Calculated formation energies are given here for 7 crystals that contain iridium. The method is RPA@r2SCAN, and the program is VASP. These calculations start from structures relaxed with r2SCAN. No calculation enters the mean atomic mass. It is fixed by the composition.

| crystal | structure | mean atomic mass (u) | formation energy (eV/atom) |
|---|---|---|---|
| VIr3 | Cu3Au type | 157 | -0.531 |
| Ir4W | I4/m | 191 | -0.193 |
| Al2Ir | antifluorite | 82 | -0.712 |
| TaIrGe | half-Heusler | 149 | -0.628 |
| V3Ir4W | Imm2 | 138 | -0.485 |
| TaIrSi | half-Heusler | 134 | -0.707 |
| TaIrSn | half-Heusler | 164 | -0.591 |

Crystals with a higher mean atomic mass mostly have a higher formation energy as well. The rule has exceptions. One exception is TaIrSn. Its mean atomic mass of 164 u exceeds the 138 u of V3Ir4W. Its formation energy, -0.591 eV/atom, is nevertheless lower than the -0.485 eV/atom of V3Ir4W.